## Table of Fermi velocity, volume per atom and formation energy for crystals that contain ruthenium

The table lists Fermi velocity, volume per atom and formation energy for 9 crystals that contain ruthenium, calculated with LDA in VASP.

| crystal | mean Fermi velocity (×10⁵ m/s) | volume per atom (Å³) | formation energy (eV/atom) |
|---|---|---|---|
| NiRu2 (Immm) | 3.9 | 12.18 | 0.06 |
| RuPbAsP (P3m1) | 5.2 | 22.63 | 0.13 |
| Ru2AsSe (Pmm2) | 3.3 | 15.93 | 0.08 |
| Ru2AsTe (Pmm2) | 3.7 | 17.33 | 0.09 |
| Ga2PtRu (P4/mmm) | 7.5 | 13.64 | -0.49 |
| TiRuSi2 (P4/mmm) | 4.6 | 13.09 | -0.51 |
| NiRhRu2 (P3m1) | 3.5 | 12.54 | 0.05 |
| NbRuCN (P-6m2) | 3.9 | 11.81 | -0.11 |
| NbRuN2 (R-3m) | 5.7 | 9.72 | -0.60 |

Of all entries, RuPbAsP has the largest volume per atom, 22.63 Å³, and NbRuN2 the smallest, 9.72 Å³. The data show a tendency for a higher formation energy to go with a larger volume per atom. Compare NiRu2 (formation energy 0.06 eV/atom, volume per atom 12.18 Å³) with Ga2PtRu (formation energy -0.49 eV/atom, volume per atom 13.64 Å³). Here the crystal with the higher formation energy has the smaller volume per atom. NbRuCN and TiRuSi2 also run counter to the tendency. Of the two, NbRuCN has the higher formation energy (-0.11 eV/atom versus -0.51 eV/atom), while its volume per atom is smaller (11.81 Å³ versus 13.09 Å³). Of the crystals in the table, 3 contain arsenic. Their mean volume per atom is 18.63 Å³, compared with 12.16 Å³ for the others.